**Calculated minimum direct gaps of crystals that contain lanthanum**

Please find below the minimum direct gaps of 6 crystals that contain lanthanum, which I calculated with B3LYP in the unnamed code. All structures had first been relaxed with r2SCAN, and the calculations were made on those. Unlike the other columns, the mean atomic mass is taken from the formula rather than from the calculations.

```
crystal       structure  minimum direct gap (eV)  mean atomic mass (u)
Na2La2Si3O10     I4/mmm                    5.740                  33.4
Na2La2Ti3O10     I4/mmm                    4.101                  36.9
Na2La2Zr3O10     I4/mmm                    5.376                  44.6
LaTiNO2            Pmma                    2.207                  46.6
Na2La2Sn3O10     I4/mmm                    3.788                  49.4
LaHfNO2            Pmma                    2.765                  72.7
```

The minimum direct gap and the mean atomic mass tend to move in opposite directions: crystals with a larger minimum direct gap mostly show a lower mean atomic mass. An exception can be seen in Na2La2Zr3O10, whose minimum direct gap (5.376 eV) is larger than that of Na2La2Ti3O10 (4.101 eV), while its mean atomic mass (44.6 u) is higher than that of Na2La2Ti3O10 (36.9 u). The minimum direct gap ranges from 2.207 eV for LaTiNO2 to 5.740 eV for Na2La2Si3O10.